BLYP calculations in GPAW give the volume per atom and density of the 7 crystals of two elements listed here. The mean atomic mass needs no calculation beyond the formula.

```
crystal,mean atomic mass (u),volume per atom (Å³),density (g/cm³)
AlCl (rock salt),31.2,31.57,1.6
MgSi (P4/mmm),26.2,18.54,2.3
KI (rock salt),83.0,49.07,2.8
CuO (P4/mmm),39.8,12.35,5.3
NbB2 (P6/mmm),38.2,9.53,6.7
MnPd (P4/mmm),80.7,15.76,8.5
WC (WC type),97.9,10.82,15.0
```

The largest volume per atom in the table belongs to KI, 49.07 Å³, the smallest to NbB2, 9.53 Å³. The density mostly falls as the volume per atom rises: a larger volume per atom tends to mean a lower density.

Compare KI with AlCl: volume per atom 49.07 Å³ against 31.57 Å³, density 2.8 g/cm³ against 1.6 g/cm³. The volume per atom of KI is larger, and still its density is higher. KI takes up more room per atom than AlCl and is still denser. Its atoms weigh 83.0 u on average, those of AlCl only 31.2 u, and this difference in mass decides the density.